## Films with (11-20) faces: minimum direct gap, electron affinity and ionisation energy

For 13 films with (11-20) faces the table gives minimum direct gap, electron affinity and ionisation energy, each value calculated at the PBEsol level with VASP.

```
crystal	crystal structure	film	minimum direct gap (eV)	electron affinity (eV)	ionisation energy (eV)
Sc5Al3Ga2N10(11-20)	–	8 Å, Ga at the surface	0.7	3.25	3.770
In20Sb2As3P15(11-20)	–	10 Å, Sb at the surface	1.0	4.13	5.017
GaAlAs2(11-20)	R3m	12.0 Å	1.2	4.28	5.144
Ga5In3As2N10(11-20)	–	8 Å, As at the surface	1.2	3.91	5.100
Rb4PdPtC4(11-20)	P-3m1	10.7 Å	1.0	1.21	2.255
Ge(11-20)	R-3	7.4 Å, H-capped	1.2	3.55	4.569
Li3AgPCl(11-20)	R3m	3.5 Å	1.5	2.09	3.377
Ba2SO(11-20)	R-3m	4.1 Å	2.4	1.49	3.854
Ga2Te3(11-20)	R-3m	4.1 Å	1.1	4.35	5.391
Hg5Se2S3(11-20)	R3m	8.5 Å	0.8	4.70	5.474
LiInO2(11-20)	R-3m	4.8 Å	1.4	3.94	5.112
ZnCdO2(11-20)	P3m1	13.5 Å	0.5	5.19	5.695
ScInSe3(11-20)	P6_3/mmc	4.3 Å	1.5	4.18	5.675
```

If you run down the column, ZnCdO2(11-20) has the highest ionisation energy at 5.695 eV, and Rb4PdPtC4(11-20) has the lowest at 2.255 eV. Looking across the table, a larger electron affinity tends to come with a higher ionisation energy. The tendency does not hold for every pair. Ga2Te3(11-20) has the larger electron affinity (4.35 eV against 4.18 eV for ScInSe3(11-20)), yet its ionisation energy of 5.391 eV is lower than that of ScInSe3(11-20), at 5.675 eV.